For 9 point defects in crystals that contain silicon, the table gives the maximum atomic spin moment and gap between filled and empty levels as calculated with HSE06@PBE in GPAW. Before these calculations, the structures were relaxed with PBE.

| crystal | crystal structure | defect | max. spin moment of an atom (μB) | gap between filled and empty levels (eV) |
|---|---|---|---|---|
| Hf3Si3N8 | R3 | N vacancy (next to 2 Si), cell of 27 atoms | 0.10 | 0.9 |
| Ge2SiN4 | Cc | N interstitial, cell of 29 atoms | 0.18 | 1.5 |
| Si3Ge3N8 | R3 | N vacancy (next to 1 Ge and 2 Si), cell of 27 atoms | 0.20 | 1.0 |
| Si3N4 | P31c | N-on-Si antisite (site 2 of 2), cell of 28 atoms | 0.20 | 1.6 |
| Si2GeN4 | Cc | C-doped, cell of 28 atoms | 0.22 | 2.2 |
| SnSiO4 | Cmmm | N-doped, cell of 24 atoms | 0.27 | 2.4 |
| SiO2 | P3_121 | N-doped, cell of 27 atoms | 0.28 | 2.8 |
| Si3GeO8 | Cmmm | 12.5% N | 0.30 | 2.8 |
| Si2GeO6 | C2 | 16.7% N | 0.30 | 2.7 |

- Averaged over the 4 crystals that contain oxygen, the maximum atomic spin moment is 0.29 μB. Over the remaining crystals it is 0.18 μB.
- On the whole, a larger maximum atomic spin moment goes with a larger gap between filled and empty levels.
- Compare Si2GeO6 with 16.7% N and N-doped SiO2: the first has the larger maximum atomic spin moment, 0.30 μB against 0.28 μB, but its gap between filled and empty levels is smaller, 2.7 eV against 2.8 eV.